**Calculated maximum shift of a host atom, outward shift of the neighbours and defect formation energy of point defects in crystals that contain tungsten**

Calculations with PBE+D3(BJ), carried out in VASP 6.6.1, give the maximum shift of a host atom, outward shift of the neighbours and defect formation energy of the 9 point defects in crystals that contain tungsten listed below.

| crystal | crystal structure | defect | max. shift of a host atom (Å) | mean outward shift of neighbours (Å) | defect formation energy (eV) |
|---|---|---|---|---|---|
| TaWSeS3 | P3m1 | Se-on-Ta antisite, cell of 24 atoms | 0.1 | 0.1 | 4.91 |
| W2MoSnS8 | P3m1 | S-on-W antisite (site 1 of 2), cell of 36 atoms | 0.1 | 0.1 | 4.98 |
| WMoP2Cl2 | P3m1 | Cl vacancy (next to 3 W), +2.25% biaxial strain in the (0001) plane, cell of 23 atoms | 0.1 | 0.0 | 2.85 |
| WTeS | P-6m2 | S vacancy, cell of 23 atoms | 0.0 | 0.0 | 4.03 |
| WMo3Te2Se3S3 | Pm | S-on-Se antisite (site 3 of 3), cell of 24 atoms | 0.0 | 0.0 | -0.39 |
| WMo3Se2S6 | P3m1 | S-on-Se antisite (next to 3 Mo), cell of 36 atoms | 0.0 | 0.0 | -0.55 |
| ZrWMo2S8 | Pmm2 | W-on-Mo antisite (site 2 of 2), cell of 24 atoms | 0.0 | 0.0 | 0.18 |
| NbWMo2S8 | Pmm2 | W-on-Mo antisite (site 2 of 2), cell of 24 atoms | 0.0 | 0.0 | 0.16 |
| WMo3Se8 | P-6m2 | W-on-Mo antisite (site 1 of 2), cell of 36 atoms | 0.0 | 0.0 | 0.36 |

At one end of the range lies the S-on-W antisite in W2MoSnS8, with a defect formation energy of 4.98 eV. At the other lies the S-on-Se antisite in WMo3Se2S6, with -0.55 eV. Where the defect formation energy is higher, the maximum shift of a host atom is mostly larger too. For the S vacancy in WTeS and the Cl vacancy in WMoP2Cl2 the tendency does not hold. With 4.03 eV, the defect formation energy of the S vacancy in WTeS is higher than the 2.85 eV of the Cl vacancy in WMoP2Cl2, yet its maximum shift of a host atom, 0.0 Å, is smaller than 0.1 Å.

Only neutral defects are treated. For their energies, atoms are exchanged with the pure elements.